This table holds 9 crystals of space group R3m. Each row gives the bulk modulus, maximum zone-centre phonon frequency without LO shift, longitudinal speed of sound and elastic constant C44, calculated with PET-OMAD-S+D3(BJ) in UPET 0.3.1.

```
crystal    bulk modulus (GPa)  max. phonon at Γ, no LO shift (cm⁻¹)  longitudinal speed of sound (km/s)  C44 (GPa)
Si4GeC5                212.72                                909.23                               10.63      143.4
Si7SnC8                205.43                                918.80                               10.16      125.8
Y2Sc2AlN5              196.12                                665.10                                8.47      139.2
Al4InP5                 83.39                                474.59                                6.70       33.6
Ga5As4P                 73.13                                363.70                                4.88       33.9
Al7Sb2As5               65.58                                381.16                                5.19       28.7
Ga7Sb2As5               63.66                                270.09                                4.42       29.9
AlIn4As5                61.69                                357.95                                4.22       23.3
In7Sb2As5               54.84                                225.71                                3.82       20.4
```

As a rule, a higher maximum zone-centre phonon frequency without LO shift comes with a higher longitudinal speed of sound. The rule is a tendency, not a law. An exception is Si7SnC8 against Si4GeC5. Its maximum zone-centre phonon frequency without LO shift is higher (918.80 cm⁻¹ against 909.23 cm⁻¹), yet its longitudinal speed of sound is lower (10.16 km/s against 10.63 km/s). Group the crystals. Those that contain arsenic (5 of them) average 319.72 cm⁻¹ in maximum zone-centre phonon frequency without LO shift. The remaining ones average 741.93 cm⁻¹.